Density and volume per atom of crystals of space group I4/mmm

For 10 crystals of space group I4/mmm we have calculated the density and volume per atom with PBEsol, using the unnamed plane-wave code, and the results are collected in the following table. One column stands apart: the mean atomic mass is fixed by the formula and is not a result of the calculations.

| crystal | density (g/cm³) | mean atomic mass (u) | volume per atom (Å³) |
|---|---|---|---|
| Ba | 3.93 | 137.3 | 58.1 |
| GaSb3 | 7.45 | 108.8 | 24.2 |
| Cu | 9.27 | 63.5 | 11.4 |
| Ni | 9.28 | 58.7 | 10.5 |
| ScRu3 | 9.79 | 87.0 | 14.8 |
| Pb | 11.42 | 207.2 | 30.1 |
| Rh | 11.52 | 102.9 | 14.8 |
| Bi | 11.62 | 209.0 | 29.9 |
| Hf | 12.64 | 178.5 | 23.4 |
| Ta4N3 | 15.68 | 109.4 | 11.6 |

A higher mean atomic mass mostly goes together with a larger volume per atom in this table, although some crystals depart from this. Compare Bi with Ba. The mean atomic mass is 209.0 u for Bi and 137.3 u for Ba, so that of Bi is higher. Even so, the volume per atom of Bi, 29.9 Å³, is smaller than that of Ba, 58.1 Å³. The volume per atom spans a range from 10.5 Å³ for Ni up to 58.1 Å³ for Ba.